Net spin moment per atom, degree of spin polarisation near the Fermi level and Fermi velocity of crystals of two elements

We calculated the net spin moment per atom, degree of spin polarisation near the Fermi level and Fermi velocity of 10 crystals of two elements with RPBE in SIESTA 5.4.2. The table gives the values. All structures used here had first been relaxed with PBEsol.

| crystal | net moment per atom (μB) | degree of spin polarisation (%) | mean Fermi velocity (×10⁵ m/s) |
|---|---|---|---|
| RuRe (CsCl type) | 0.267 | 7 | 4.24 |
| TaMn (Cmmm) | 0.272 | 36 | 4.22 |
| Fe2Co (Fmmm) | 2.260 | 36 | 4.10 |
| FeCo (Cmmm) | 2.190 | 63 | 3.90 |
| FeNi (WC type) | 1.589 | 55 | 3.59 |
| CoIr (C2/m) | 0.575 | 12 | 3.56 |
| MnNi (CsCl type) | 2.186 | 65 | 3.29 |
| Fe2Ni (P-3m1) | 1.919 | 61 | 3.21 |
| FeRh (CsCl type) | 2.120 | 80 | 3.08 |
| CrN (rock salt) | 1.201 | 71 | 2.28 |

On the whole, the degree of spin polarisation near the Fermi level was lower where the Fermi velocity was higher, although the tendency was not strict. Against this tendency, FeCo had a higher Fermi velocity than CoIr (3.90 ×10⁵ m/s against 3.56 ×10⁵ m/s) but a degree of spin polarisation near the Fermi level that was higher (63 % against 12 %). Although their Fermi velocity was almost equal, at 3.59 ×10⁵ m/s for FeNi and 3.56 ×10⁵ m/s for CoIr, the degree of spin polarisation near the Fermi level differed clearly, with 55 % for FeNi and 12 % for CoIr.